Results for films with (0001) faces that contain nitrogen: surface energy and mean nearest-neighbour distance

Listed in the table are the surface energy and mean nearest-neighbour distance of 6 films with (0001) faces that contain nitrogen, computed with MACE-MPA-0 using the MACE code.

| crystal | crystal structure | film | surface energy (J/m²) | mean nearest-neighbour distance (Å) |
|---|---|---|---|---|
| Sr3CrN3(0001) | P6_3/m | 5.2 Å | 0.5 | 2.08 |
| Sr3MnN3(0001) | P6_3/m | 10.4 Å | 0.5 | 2.12 |
| Cr2CN(0001) | P-3m1 | 8.1 Å | 1.3 | 1.90 |
| Sn3N4(0001) | P6_3/m | 8.6 Å | 1.3 | 2.03 |
| Ge3N4(0001) | P6_3/m | 7.8 Å | 1.8 | 1.81 |
| Si3N4(0001) | P6_3/m | 5.9 Å | 2.6 | 1.67 |

The mean nearest-neighbour distance runs against the surface energy here. In most pairs of crystals, the one with the higher surface energy has the smaller mean nearest-neighbour distance.